**Computed maximum atomic spin moment and density of states near the Fermi level for point defects in crystals that contain nickel**

Listed here are 13 point defects in crystals that contain nickel together with their maximum atomic spin moment and density of states near the Fermi level, which were computed with r2SCAN using the unnamed plane-wave code. The crystal structures used here had been relaxed beforehand with PBE.

```
crystal,crystal structure,defect,max. spin moment of an atom (μB),DOS within 0.4 eV of the Fermi level (states/eV per atom)
YNi5,P6/mmm,"Y-on-Ni antisite (6-fold site), cell of 36 atoms",0.5,0.85
Al4Co3Ni,Im-3m,"B-doped, cell of 32 atoms",0.7,0.35
Ni3Pt,Cu3Au type,"B interstitial, cell of 33 atoms",0.9,1.11
Ni4Pd3,R-3m,16.7% Li,1.0,0.94
NiPt3,Cu3Au type,"Ni vacancy, cell of 31 atoms",1.2,1.13
NiAgO2,R-3m,25% Ge,1.2,0.30
Co3NiSiGe,Pm,16.7% Pd,1.3,0.52
NiPdSi,P-62m,"Fe-doped, cell of 27 atoms",2.0,0.29
CoNiPt,P3m1,"Co-on-Ni antisite, cell of 27 atoms",2.2,0.98
Fe3Ni4,R3m,16.7% Mo,3.0,0.97
Fe2Ni5,Immm,20% Co,3.0,0.71
FeCoNiPt,P4/mmm,"Ni-on-Pt antisite, cell of 32 atoms",3.2,0.66
FeNi3,I4/mmm,"Pt-doped, cell of 32 atoms",3.2,0.82
```

The maximum atomic spin moment and the density of states near the Fermi level show no clear relation to each other in this table. Among the 4 crystals that contain platinum, the density of states near the Fermi level averages 0.97 states/eV per atom, whereas the others give a mean of 0.64 states/eV per atom. The density of states near the Fermi level is highest for the Ni vacancy in NiPt3, at 1.13 states/eV per atom, and lowest for Fe-doped NiPdSi, at 0.29 states/eV per atom.